Crystals that contain platinum: calculated density, mean nearest-neighbour distance and formation energy

The table lists the density, mean nearest-neighbour distance and formation energy of 10 crystals that contain platinum, calculated with PBE in VASP 6.6.1.

\begin{tabular}{lrrrr}
\hline
crystal & structure & density (g/cm³) & mean nearest-neighbour distance (Å) & formation energy (eV/atom) \\
\hline
La2ZnPt & P4/mmm & 8.71 & 3.1933 & -0.6879 \\
AuPt3Sn2Bi2 & P3m1 & 12.94 & 2.7883 & -0.3171 \\
Pd3Pt2 & C2/m & 15.31 & 2.7786 & -0.0222 \\
NiPtAsI & P3m1 & 9.42 & 2.5782 & -0.0047 \\
Pd4Pt2Si3 & Amm2 & 11.36 & 2.4634 & -0.7069 \\
PtIr2RuSi8 & Pmm2 & 7.99 & 2.4544 & -0.4432 \\
Pt2Si & P-62m & 15.58 & 2.4308 & -0.6176 \\
Cs4PdPtC4 & P-3m1 & 4.84 & 2.2576 & -0.0842 \\
Li2PtOsO6 & R-3 & 8.08 & 1.9259 & -1.1854 \\
Li2Pt3SN8 & R-3m & 7.94 & 1.9138 & 0.6656 \\
\hline
\end{tabular}

In this set, the density does not follow the formation energy in any clear way. Among these crystals, the formation energy is highest for Li2Pt3SN8 (0.6656 eV/atom) and lowest for Li2PtOsO6 (-1.1854 eV/atom).